The formation energy and mean nearest-neighbour distance of crystals that contain bismuth

None of the numbers in this table were measured. They are the formation energy and mean nearest-neighbour distance of 14 crystals that contain bismuth, computed with RPBE in VASP. The mean atomic mass in the table is not a result of the calculations. It follows directly from the chemical formula.

| crystal | formation energy (eV/atom) | mean nearest-neighbour distance (Å) | mean atomic mass (u) |
|---|---|---|---|
| Li4MgBi3 (I4/mmm) | −0.31 | 3.2067 | 84.9 |
| Li4Mg3Bi (Im-3m) | −0.18 | 3.0247 | 38.7 |
| Al2GaBiSb4 (P-4m2) | −0.05 | 2.7763 | 102.5 |
| Cs2TaBiS6 (Fm-3m) | −0.55 | 2.7545 | 84.8 |
| GaInBiP (P3m1) | 0.02 | 2.6616 | 106.1 |
| BiSbN2Cl2 (Cmmm) | 0.39 | 2.4046 | 71.6 |
| NbBiN2Cl2 (Cmmm) | −0.23 | 2.2773 | 66.8 |
| TaBiN2Cl2 (Cmmm) | −0.28 | 2.2650 | 81.5 |
| FeRuBi2O6 (R3) | −0.93 | 2.0943 | 67.1 |
| LaFe2BiO6 (R3) | −1.69 | 2.0616 | 55.6 |
| LaAl2BiO6 (R32) | −2.49 | 2.0425 | 49.8 |
| InFe2BiO6 (R3) | −1.15 | 2.0391 | 53.1 |
| ScFe2BiO6 (R3) | −1.64 | 2.0305 | 46.2 |
| AlFe2BiO6 (R3) | −1.46 | 1.9947 | 44.4 |

The mean nearest-neighbour distance ranges from 1.9947 Å for AlFe2BiO6 up to 3.2067 Å for Li4MgBi3. There is a general tendency in the table for a higher formation energy to go along with a larger mean nearest-neighbour distance. The tendency does not hold everywhere. Compared with Li4MgBi3, BiSbN2Cl2 has a higher formation energy (0.39 eV/atom against −0.31 eV/atom) but a smaller mean nearest-neighbour distance (2.4046 Å against 3.2067 Å). One limitation applies throughout: calculations like these do not establish that each crystal can be made, and some are purely hypothetical.